Computed lattice parameter a, elastic constant C12, elastic constant C11 and elastic constant C13 of selected crystals of space group P3m1 that contain iodine

Listed here are the lattice parameter a, elastic constant C12, elastic constant C11 and elastic constant C13 of 8 crystals of space group P3m1 that contain iodine, as obtained from PET-MAD-S 1.6 calculations run in UPET.

```
crystal  a (Å)  C12 (GPa)  C11 (GPa)  C13 (GPa)
Zn2AsI   4.161         31       84.0       6.85
Cd2PI    4.382         31       61.4       9.62
Na4PI2N  4.293         30       21.5      11.42
Pb2SbI   4.589         16       31.6      15.66
LiCuIBr  4.247         29       47.0      19.75
Mg2PI    4.045         25       97.3      19.92
Ag2ICl   4.482         30       35.6      25.20
Cu2ICl   4.041         41       68.9      34.90
```

Of the crystals in the table, Pb2SbI has the largest lattice parameter a (4.589 Å) and Cu2ICl the smallest (4.041 Å). Crystals with a higher elastic constant C11 mostly have a smaller lattice parameter a. One exception is Ag2ICl. Its elastic constant C11 is higher than that of Na4PI2N (35.6 GPa against 21.5 GPa), and still its lattice parameter a, at 4.482 Å, is larger than that of Na4PI2N, at 4.293 Å.